This table contains 7 crystals of space group P3m1. Their formation energy and volume per atom were computed with PBEsol in the unnamed code. The mean atomic mass follows from the composition and is therefore not a calculated result.

```
crystal,formation energy (eV/atom),mean atomic mass (u),volume per atom (Å³)
GaIn5Sb6,-0.0546,115,33.63
GaIn5As6,-0.1885,91,27.29
GaIn5P6,-0.2154,69,24.50
ZrHfNbN3,-1.6692,67,11.22
TiTa2SiC4,-0.0286,61,12.75
GaIn5N6,-0.0551,61,14.80
VSiC2,0.0355,26,10.80
```

As a rule, crystals whose volume per atom is larger also have a higher mean atomic mass. One departure is seen for GaIn5N6, whose volume per atom of 14.80 Å³ is larger than the 11.22 Å³ of ZrHfNbN3, while its mean atomic mass of 61 u is lower than the 67 u of ZrHfNbN3. With 33.63 Å³, the volume per atom of GaIn5Sb6 is the largest in the table. That of VSiC2, 10.80 Å³, is the smallest. For the 4 crystals that contain indium, the mean volume per atom amounts to 25.05 Å³. For all others it is 11.59 Å³.